# Density of states near the Fermi level and Fermi velocity of crystals of space group F-43m

We calculate the density of states near the Fermi level and Fermi velocity of 8 crystals of space group F-43m. We use PBEsol+SOC and run the calculations in FLEUR. The table below shows the results. All structures are first relaxed with PBEsol. Only then do we compute the values. The mean atomic mass is not a calculated result. It follows from the formula alone.

```
crystal   DOS within 0.2 eV of the Fermi level (states/eV per atom)  mean atomic mass (u)  mean Fermi velocity (×10⁵ m/s)
LiAgPtSn                                                        0.3                 107.2                          10.016
LiCdPtSn                                                        0.3                 108.3                           9.589
LiMgPtSn                                                        0.3                  86.3                           9.297
LiAlPtSn                                                        0.2                  86.9                           6.461
LuYAuOs                                                         0.5                 162.8                           6.047
LuYAgOs                                                         0.5                 140.5                           5.622
LuYCuOs                                                         0.5                 129.4                           5.362
LuYZnOs                                                         0.5                 129.9                           5.033
```

LiAgPtSn has the highest Fermi velocity in the table, at 10.016 ×10⁵ m/s. LuYZnOs has the lowest, at 5.033 ×10⁵ m/s. The table shows a trend. The density of states near the Fermi level is usually lower in crystals whose Fermi velocity is higher. An exception is LiAgPtSn against LiAlPtSn: LiAgPtSn has the higher Fermi velocity of the two (10.016 ×10⁵ m/s against 6.461 ×10⁵ m/s), yet its density of states near the Fermi level of 0.3 states/eV per atom is higher than that of LiAlPtSn (0.2 states/eV per atom). Follow one element down its group: LuYCuOs 5.362 ×10⁵ m/s, LuYAgOs 5.622 ×10⁵ m/s, LuYAuOs 6.047 ×10⁵ m/s. The Fermi velocity rises at each step.

We cannot tell from these calculations whether all the crystals can be made. Some of them are so far only on paper.